Calculated substitution energy and density of states near the Fermi level of point defects in crystals that contain tungsten

The table below lists the substitution energy and density of states near the Fermi level of 12 point defects in crystals that contain tungsten, as calculated with r2SCAN in the unnamed plane-wave code.

```
crystal   crystal structure                                                              defect  substitution energy (eV)  DOS within 0.4 eV of the Fermi level (states/eV per atom)
WC                     Immm  O-doped, −1.5% biaxial strain in the (110) plane, cell of 32 atoms                      -2.5                                                        0.5
WMo2              CdI2 type                                          Hf-doped, cell of 27 atoms                      -0.3                                                        0.5
WSiC2                   R3m                                          Al-doped, cell of 28 atoms                      -0.3                                                        0.3
TiAl6W               P4/mmm                                          Fe-doped, cell of 32 atoms                      -0.1                                                        0.2
TaWS4                     –                                    V-doped, sheet, cell of 36 atoms                       0.7                                                        0.4
Ni4W                   I4/m                                          Au-doped, cell of 30 atoms                       0.8                                                        0.9
WSi2                 I4/mmm                                          Sc-doped, cell of 27 atoms                       0.8                                                        0.2
W2Mo3Si3               Ibam                                          Ge-doped, cell of 32 atoms                       1.1                                                        0.6
W3MoSi8                Cmmm                                          As-doped, cell of 36 atoms                       1.3                                                        0.1
WB3                    R-3m                                           C-doped, cell of 32 atoms                       1.5                                                        0.1
WMoSi4C6               P3m1                                           B-doped, cell of 48 atoms                       1.7                                                        0.3
HfW2            cubic Laves                                          Na-doped, cell of 24 atoms                       4.9                                                        0.6
```

The substitution energy ranged from -2.5 eV for O-doped WC to 4.9 eV for Na-doped HfW2. No clear relation between the density of states near the Fermi level and the substitution energy was apparent in this table. Defect energies were computed for neutral defects, with atoms exchanged against the pure elements.